### Data brief on crystals that contain copper: volume per atom and density

For 11 crystals that contain copper, I give the volume per atom and density below. These are calculated values, obtained with PBE as implemented in VASP. As is usual for PBE, volumes come out slightly large and densities slightly low.

```
crystal           volume per atom (Å³)  density (g/cm³)
CuPt (Cmmm)                       14.2            15.11
NiCu3Ru2 (P-3m1)                  12.6             9.91
MgZn2Cu2O5 (R3m)                  12.1             4.98
MnIn4Cu (I422)                    20.7             7.72
Al4NiCu3 (R3)                     13.4             5.54
Cu2AgSb (P3m1)                    17.7             8.37
CuS2 (Pa-3)                       16.4             4.30
Cu2Pt (C2/m)                      13.3            13.36
Al2CuPt (P4/mmm)                  14.1             9.19
HfCu3Sb2 (P4mm)                   18.5             9.16
BaCu2PbO4 (Amm2)                  16.2             6.85
```

The largest volume per atom in the table belongs to MnIn4Cu, at 20.7 Å³, and the smallest to MgZn2Cu2O5, at 12.1 Å³. There is no evident trend connecting the density with the volume per atom in these data. To get density in g/cm³, I take the mean atomic mass in u, divide it by the volume per atom in Å³, and multiply by 1.6605. Al2CuPt and HfCu3Sb2 share almost the same density, at 9.19 g/cm³ and 9.16 g/cm³, but their volume per atom differs, 14.1 Å³ for Al2CuPt and 18.5 Å³ for HfCu3Sb2.